The table lists the defect formation energy and maximum atomic spin moment of 11 cadmium vacancies, calculated with PBE in GPAW.

```
crystal    crystal structure                                               defect  defect formation energy (eV)  max. spin moment of an atom (μB)
MgCdS2                  P3m1                         Cd vacancy, cell of 35 atoms                         4.243                              0.20
Ga2CdS4                  I-4                         Cd vacancy, cell of 34 atoms                         3.945                              0.20
Cd3SiO5               P4/nmm           Cd vacancy (5-fold site), cell of 35 atoms                         4.925                              0.36
Ta2Cd2O7               Fd-3m                         Cd vacancy, cell of 43 atoms                         4.934                              0.38
CdF2                       –                  Cd vacancy, sheet, cell of 35 atoms                         1.319                              0.12
ZnCdSeS                 P3m1  Cd vacancy (next to 3 S and 1 Se), cell of 31 atoms                         3.472                              0.01
ZnCd3O4                P-43m                         Cd vacancy, cell of 31 atoms                         4.609                              0.17
Cd2Sn3O8                C2/m                         Cd vacancy, cell of 25 atoms                         5.683                              0.26
MgCdSn2O6                 R3                         Cd vacancy, cell of 39 atoms                         5.403                              0.20
In2CdO4               spinel                         Cd vacancy, cell of 27 atoms                         5.459                              0.28
CdSiN2                   R3m                         Cd vacancy, cell of 27 atoms                         1.569                              0.19
```

- The maximum atomic spin moment of the Cd vacancy in Ta2Cd2O7, 0.38 μB, is the largest maximum atomic spin moment in the set. At the other end lies the Cd vacancy in ZnCdSeS, with 0.01 μB.
- Across the table, maximum atomic spin moment and defect formation energy tend to increase together: crystals with a larger maximum atomic spin moment mostly have a higher defect formation energy.
- The Cd vacancy in Ta2Cd2O7 and the Cd vacancy in Cd2Sn3O8 depart from this tendency. The Cd vacancy in Ta2Cd2O7 has the larger maximum atomic spin moment (0.38 μB against 0.26 μB), yet its defect formation energy (4.934 eV) is lower than that of the Cd vacancy in Cd2Sn3O8 (5.683 eV).
- Likewise, the Cd vacancy in Ga2CdS4 has a larger maximum atomic spin moment than the Cd vacancy in ZnCd3O4 (0.20 μB and 0.17 μB, respectively), while the defect formation energy of the Cd vacancy in Ga2CdS4 (3.945 eV) is lower than that of the Cd vacancy in ZnCd3O4 (4.609 eV).
- Separating the 6 crystals that contain oxygen from the others gives mean maximum atomic spin moment values of 0.28 μB and 0.14 μB, respectively.

Only neutral defects are treated, and their energies are referenced to the pure elements, with which atoms are exchanged.